For a first look at crystals of space group Pa-3 that contain oxygen, the table shows the band gaps of 6 of them, as calculated with PBE in GPAW. The crystal structures themselves come from an earlier relaxation with PBEsol, a separate method. The mean atomic mass is worked out from the formula, not from the calculations. As a rule, PBE gives band gaps that are smaller than measured.

```
crystal,mean atomic mass (u),band gap (eV)
AlHO2,15.00,5.490
SnO2,50.24,0.913
GeO2,34.88,1.001
RuO2,44.36,0.000
IrO2,74.74,0.000
TiO2,26.62,1.498
```

The mean atomic mass and the band gap tend to move in opposite directions: where the mean atomic mass is higher, the band gap is mostly smaller. SnO2 and RuO2 go against this. With 50.24 u, SnO2 has the higher mean atomic mass (for RuO2 it is 44.36 u), but the band gap of SnO2, 0.913 eV, is larger than that of RuO2, 0.000 eV.